# Calculated minimum direct gap and electron affinity of films with (110) faces

The table lists the minimum direct gap and electron affinity of 7 films with (110) faces, calculated with PBEsol in GPAW with local orbitals. The calculations start from structures that had already been relaxed with PBE.

| crystal | crystal structure | film | minimum direct gap (eV) | electron affinity (eV) |
|---|---|---|---|---|
| GaSb(110) | – | 11 Å, Sb at the surface | 0.7 | 3.997 |
| Si(110) | Ia-3 | 9.4 Å, H-capped | 0.5 | 3.889 |
| Ga5Bi2Sb3(110) | – | 11 Å, Bi at the surface | 0.5 | 3.714 |
| SiC(110) | zinc blende | 13.9 Å, H-capped | 1.7 | 3.372 |
| ZnTe(110) | zinc blende | 6.6 Å | 1.8 | 3.561 |
| Ga5Sb3P2(110) | – | 11 Å, P at the surface | 0.3 | 4.569 |
| Ga5Sb3As2(110) | – | 11 Å, As at the surface | 0.5 | 4.209 |

Where the minimum direct gap is larger, the electron affinity is usually smaller. Take GaSb(110) and Ga5Bi2Sb3(110). The minimum direct gap of GaSb(110) is larger, 0.7 eV against 0.5 eV, but its electron affinity, 3.997 eV, is larger than that of Ga5Bi2Sb3(110), 3.714 eV. The electron affinity is largest for Ga5Sb3P2(110), with 4.569 eV, and smallest for SiC(110), with 3.372 eV.